**Work function, maximum atomic spin moment and density of states near the Fermi level of films that contain antimony**

Using PBEsol in VASP 6.6.1, we calculated the work function, maximum atomic spin moment and density of states near the Fermi level of 9 films that contain antimony, and the results are listed below.

```json
[
  {"crystal": "LuTi2Ge2Sb(100)", "crystal structure": "–", "film": "7 Å, Lu at the surface", "work function (eV)": 3.3, "max. spin moment of an atom (μB)": 0.4, "DOS within 0.2 eV of the Fermi level (states/eV per atom)": 0.844},
  {"crystal": "PaPbSb(100)", "crystal structure": "–", "film": "9 Å, Pb at the surface", "work function (eV)": 3.9, "max. spin moment of an atom (μB)": 0.8, "DOS within 0.2 eV of the Fermi level (states/eV per atom)": 1.951},
  {"crystal": "MnPtSb2(11-20)", "crystal structure": "–", "film": "8 Å, Pt at the surface", "work function (eV)": 4.9, "max. spin moment of an atom (μB)": 2.4, "DOS within 0.2 eV of the Fermi level (states/eV per atom)": 0.633},
  {"crystal": "CoSb2O6(100)", "crystal structure": "P4_2/mnm", "film": "4.7 Å", "work function (eV)": 6.3, "max. spin moment of an atom (μB)": 2.6, "DOS within 0.2 eV of the Fermi level (states/eV per atom)": 0.375},
  {"crystal": "TiCrSb2(10-10)", "crystal structure": "–", "film": "14 Å, Sb at the surface", "work function (eV)": 4.8, "max. spin moment of an atom (μB)": 2.9, "DOS within 0.2 eV of the Fermi level (states/eV per atom)": 0.580},
  {"crystal": "Cr2SbAs(100)", "crystal structure": "Pmn2_1", "film": "7.3 Å", "work function (eV)": 4.6, "max. spin moment of an atom (μB)": 3.1, "DOS within 0.2 eV of the Fermi level (states/eV per atom)": 0.730},
  {"crystal": "MnSb(10-10)", "crystal structure": "–", "film": "10 Å, Sb at the surface", "work function (eV)": 4.6, "max. spin moment of an atom (μB)": 3.2, "DOS within 0.2 eV of the Fermi level (states/eV per atom)": 0.674},
  {"crystal": "Mn3BiSb2(10-10)", "crystal structure": "–", "film": "10 Å, Bi at the surface", "work function (eV)": 4.3, "max. spin moment of an atom (μB)": 3.2, "DOS within 0.2 eV of the Fermi level (states/eV per atom)": 0.672},
  {"crystal": "RbMnSb(100)", "crystal structure": "P4/nmm", "film": "11.5 Å", "work function (eV)": 2.5, "max. spin moment of an atom (μB)": 3.9, "DOS within 0.2 eV of the Fermi level (states/eV per atom)": 0.723}
]
```

- Knowing the density of states near the Fermi level of a crystal in this set tells you little about its maximum atomic spin moment.
- Splitting the table, the 4 entries that contain manganese come out at a mean maximum atomic spin moment of 3.2 μB, compared with 2.0 μB for the remainder.
- At the top end of the maximum atomic spin moment range sits RbMnSb(100) with 3.9 μB, and at the bottom end sits LuTi2Ge2Sb(100) with 0.4 μB.